Results for crystals of space group Im-3m, density of states near the Fermi level, lattice parameter a and density

Calculated density of states near the Fermi level, lattice parameter a and density are given for 8 crystals of space group Im-3m. The calculations were done with r2SCAN in the unnamed code.

| crystal | DOS within 0.2 eV of the Fermi level (states/eV per atom) | a (Å) | density (g/cm³) |
|---|---|---|---|
| TaAu7 | 1.343 | 6.55 | 18.4 |
| NbAu7 | 1.264 | 6.56 | 17.3 |
| Au7W | 1.140 | 6.52 | 18.8 |
| FeAu7 | 0.747 | 6.49 | 17.4 |
| Mn3AlCo4 | 0.534 | 5.67 | 7.8 |
| MnNi4Ge3 | 0.394 | 5.80 | 8.6 |
| GaNi4Ge3 | 0.377 | 5.83 | 8.7 |
| TiAl3Co4 | 0.335 | 5.73 | 6.4 |

- At the top of the range in density of states near the Fermi level stands TaAu7, with 1.343 states/eV per atom. At the bottom stands TiAl3Co4, with 0.335 states/eV per atom.
- A tendency is seen between lattice parameter a and density of states near the Fermi level. Where the lattice parameter a is larger, the density of states near the Fermi level is mostly higher too.
- Against this tendency, the density of states near the Fermi level of GaNi4Ge3 (0.377 states/eV per atom) is lower than that of Mn3AlCo4 (0.534 states/eV per atom), although GaNi4Ge3 has a larger lattice parameter a (5.83 Å against 5.67 Å).
- A mean density of states near the Fermi level of 1.123 states/eV per atom is obtained for the 4 crystals that contain gold. The remaining crystals give 0.410 states/eV per atom.